## Maximum gap near the Fermi level, distance to the site's neighbours and change in volume per atom of point defects in crystals that contain sulfur

Calculated values of maximum gap near the Fermi level, distance to the site's neighbours and change in volume per atom for 14 point defects in crystals that contain sulfur are collected in the table. The calculations used rVV10 in the unnamed plane-wave code.

| crystal | crystal structure | defect | max. gap near the Fermi level (eV) | mean distance to neighbours (Å) | change in volume (%) |
|---|---|---|---|---|---|
| SiS2 | Ibam | Sb-doped, cell of 36 atoms | 1.8 | 2.5398 | 2.2 |
| GeS | Pnma | I-doped, cell of 32 atoms | 1.2 | 3.0144 | 2.6 |
| As2S3 | P2_1/c | 2.78% Br | 1.1 | 2.8175 | -0.1 |
| SnPS3 | Pc | 25% Al | 1.0 | 2.9901 | 2.6 |
| PdGeS3 | C2/m | 25% Pt | 1.0 | 2.3654 | 0.2 |
| AsS2 | P2_1 | 3.12% Te | 0.9 | 2.6657 | 1.4 |
| Bi2S2O | P4/nmm | 12.5% P | 0.7 | 2.6212 | 0.4 |
| ZrSeS | Cm | Ga-doped, cell of 36 atoms | 0.7 | 2.7868 | -0.1 |
| Sn2SeS | Pmn2_1 | Cl-doped, cell of 32 atoms | 0.6 | 2.9614 | 0.0 |
| Ge4TeSe2S | Pm | As-doped, cell of 32 atoms | 0.5 | 2.6048 | -0.4 |
| SnS2 | P6_3mc | Y-doped, cell of 24 atoms | 0.5 | 2.7240 | -0.3 |
| Ge4SnTe4S | R3m | Sb-doped, cell of 30 atoms | 0.5 | 2.8041 | -0.1 |
| GeSb2S4 | R3m | Mg-doped, cell of 28 atoms | 0.4 | 2.6840 | -1.7 |
| GeSb2Te2S2 | R3m | 12.5% Cl | 0.4 | 3.1771 | -0.7 |

The 3 crystals that contain tellurium have a mean maximum gap near the Fermi level of 0.5 eV, the others one of 0.9 eV. Crystals with a larger change in volume per atom mostly have a larger maximum gap near the Fermi level as well, though not without exceptions. Compare Bi2S2O with 12.5% P with As2S3 with 2.78% Br: Bi2S2O with 12.5% P has the larger change in volume per atom, 0.4 % against -0.1 %, and still its maximum gap near the Fermi level (0.7 eV) is smaller than that of As2S3 with 2.78% Br (1.1 eV).